**Films that contain zinc and their ionisation energy and band gap**

For 8 films that contain zinc, the table gives ionisation energy and band gap. The values come from LDA calculations run in CP2K. The calculations start from structures already relaxed with PBEsol.

| crystal | crystal structure | film | ionisation energy (eV) | band gap (eV) |
|---|---|---|---|---|
| Mg4ZnO5(100) | C2/m | 4.3 Å | 4.69 | 0.4 |
| Zn2Hg3Te4Se(11-20) | R3m | 8.8 Å | 5.23 | 1.1 |
| Zn5Se2S3(100) | C2 | 17.3 Å | 5.70 | 1.2 |
| ZnCd3Se4(11-20) | P3m1 | 8.4 Å | 5.93 | 1.6 |
| MgZn3O4(010) | Cm | 6.5 Å | 6.24 | 1.8 |
| MgZnSe2(11-20) | R3m | 8.2 Å | 6.04 | 2.2 |
| ZnS(110) | zinc blende | 11.4 Å | 6.06 | 2.3 |
| Zn5Te3S2(11-20) | R3m | 4.1 Å | 5.74 | 2.7 |

MgZn3O4(010) and Mg4ZnO5(100) mark the two ends of the range in ionisation energy, with 6.24 eV and 4.69 eV. On the whole, band gap follows ionisation energy: where the ionisation energy is higher, the band gap tends to be larger. Compare MgZn3O4(010) with Zn5Te3S2(11-20). MgZn3O4(010) has the higher ionisation energy, 6.24 eV against 5.74 eV, and still its band gap of 1.8 eV is smaller than the 2.7 eV of Zn5Te3S2(11-20). Close in ionisation energy, at 5.70 eV and 5.74 eV, the crystals Zn5Se2S3(100) and Zn5Te3S2(11-20) are far apart in band gap, at 1.2 eV and 2.7 eV.